Calculations with PBE in GPAW give the maximum atomic spin moments of 9 crystals of space group P3m1, collected in the table. Prior relaxation of the structures used PBEsol. Mean atomic masses follow from the composition and are not outputs of the calculations.

```
crystal      max. spin moment of an atom (μB)  mean atomic mass (u)
Mn2TeSe                                 4.248                    79
Mn2PI                                   3.821                    67
Mn2PBr                                  3.755                    55
Mn2PCl                                  3.593                    44
Al2CoPt                                 1.872                    77
Co2Ni2PdPt                              1.843                    89
Fe6SiGe2Sn3                             1.450                    72
Co3SiGe                                 0.834                    56
CeLuO3                                  0.815                    73
```

The largest maximum atomic spin moment belongs to Mn2TeSe (4.248 μB), the smallest to CeLuO3 (0.815 μB). The mean atomic mass and the maximum atomic spin moment show no clear relation in this table. The maximum atomic spin moment grows steadily as one element descends its group: Mn2PCl 3.593 μB, Mn2PBr 3.755 μB, Mn2PI 3.821 μB.